The mean nearest-neighbour distance and minimum direct gap of 17 films that contain zirconium are collected here. Each value is the result of a calculation with PBE in VASP 6.6.1.

```
crystal            crystal structure                     film  mean nearest-neighbour distance (Å)  minimum direct gap (eV)
MgZrN2(10-10)                   R-3m                    4.7 Å                               2.0520                     0.39
CaZrCu2Sn2(11-20)                R3m                    4.5 Å                               2.6389                     0.40
Zr2Rh2BiSb(11-20)                R3m                    4.5 Å                               2.5684                     0.42
CaZrPN(11-20)                    R3m                    7.1 Å                               2.2514                     1.04
Zr5Se2O8(001)                      –  14 Å, Se at the surface                               2.1493                     1.72
Zr2SnO6(010)                       –   8 Å, Sn at the surface                               2.0270                     1.77
Zr2Sn3O10(110)                     –   7 Å, Zr at the surface                               2.0107                     1.87
Zr2HfO6(010)                       –   8 Å, Hf at the surface                               2.0191                     1.95
ZrWN2O2(010)                      Pc                   10.2 Å                               1.9371                     2.14
Zr5S2O8(001)                       –   14 Å, S at the surface                               2.1334                     2.21
Y2ZrCdO6(001)                 P2_1/c                    8.6 Å                               2.1102                     2.31
ZrO2(100)                   P4_2/nmc                    5.4 Å                               2.0656                     2.63
Zr2SiSnO8(100)                 I-4m2                   10.2 Å                               1.8575                     2.68
Li2ZrO3(010)                    C2/c                   13.6 Å                               2.0017                     2.99
ZrHfTi2O8(100)                 I-4m2                    6.8 Å                               1.8691                     3.23
ZrHfO4(110)                   I4_1/a                    7.2 Å                               2.0204                     3.67
ZrSiO4(001)                   I4_1/a                    5.3 Å                               1.7419                     4.07
```

Among these crystals, ZrSiO4(001) has the largest minimum direct gap (4.07 eV) and MgZrN2(10-10) the smallest minimum direct gap (0.39 eV). Where the minimum direct gap is larger, the mean nearest-neighbour distance is mostly smaller.

ZrO2(100) and Zr2Sn3O10(110) go against this. Although ZrO2(100) has the larger minimum direct gap of the two (2.63 eV and 1.87 eV), its mean nearest-neighbour distance of 2.0656 Å is larger than the 2.0107 Å of Zr2Sn3O10(110). Crystals that contain oxygen, 13 in all, average 2.56 eV in minimum direct gap, against 0.56 eV for the rest.